**Results for crystals that contain cobalt: minimum optical phonon frequency, Debye temperature and elastic constant C33**

The following table covers 9 crystals that contain cobalt. It shows their calculated minimum optical phonon frequency, Debye temperature and elastic constant C33, obtained with MACE-MPA-0 in MACE.

```
crystal              min. optical phonon at Γ (cm⁻¹)  elastic Debye temperature (K)  C33 (GPa)
Co2NiCu (P4/mmm)                               144.9                         477.05        277
Al3CoNiIr (P3m1)                               139.2                         430.39        366
Fe2Co2Ni7Cu (P-4m2)                            109.7                         493.73        281
Co3Pd (P-6m2)                                   93.3                         433.49        355
Co2Te3 (R-3)                                    86.2                         258.48         94
CoCu (P-3m1)                                    83.7                         394.08        284
TaCo4Mo (P-6m2)                                 73.9                         392.84        330
Co2NiPt (R3m)                                   72.5                         403.43        346
Co2PtRh (P3m1)                                  36.0                         368.18        354
```

On the whole, a higher minimum optical phonon frequency goes with a higher Debye temperature in this table. A few crystals may not follow this. Co2Te3 and Co2NiPt go against this tendency. Co2Te3 has the higher minimum optical phonon frequency of the two (86.2 cm⁻¹ and 72.5 cm⁻¹), but its Debye temperature of 258.48 K is lower than that of Co2NiPt, which is 403.43 K. Co2NiCu has the highest minimum optical phonon frequency in the table, 144.9 cm⁻¹. At the other end, Co2PtRh has the lowest minimum optical phonon frequency, 36.0 cm⁻¹.